# Minimum direct gaps of crystals that contain silicon: calculated values

For 12 crystals that contain silicon, I calculated the minimum direct gaps with PBEsol+D3(BJ) in GPAW. The results are in the table below. The structures were not relaxed in these calculations but had been relaxed with r2SCAN before. The mean atomic mass is simply derived from the formula and is not a calculated result.

| crystal | mean atomic mass (u) | minimum direct gap (eV) |
|---|---|---|
| SiSe2 (C222_1) | 62.01 | 1.926 |
| SiGe3O8 (Cmmm) | 31.16 | 2.116 |
| SnSiO4 (P-6m2) | 35.13 | 2.816 |
| Si2GeSnO8 (P3) | 31.29 | 3.032 |
| ZnSi2SnO6 (C2/c) | 33.63 | 3.281 |
| Si3N4 (Fd-3m) | 20.04 | 3.320 |
| Si3Ge3N8 (Pm) | 29.59 | 3.422 |
| Si3SnO8 (P-4m2) | 27.58 | 3.658 |
| Si3GeO8 (C2) | 23.74 | 4.881 |
| MgSiO3 (Cmcm) | 20.08 | 5.060 |
| CaMgSi2O6 (C2/c) | 21.65 | 5.149 |
| SiO2 (P3_221) | 20.03 | 6.159 |

Crystals with a larger minimum direct gap tend, on the whole, to have a lower mean atomic mass. An exception can be seen in Si3GeO8, whose minimum direct gap (4.881 eV) is larger than that of Si3N4 (3.320 eV), while its mean atomic mass (23.74 u) is higher than that of Si3N4 (20.04 u).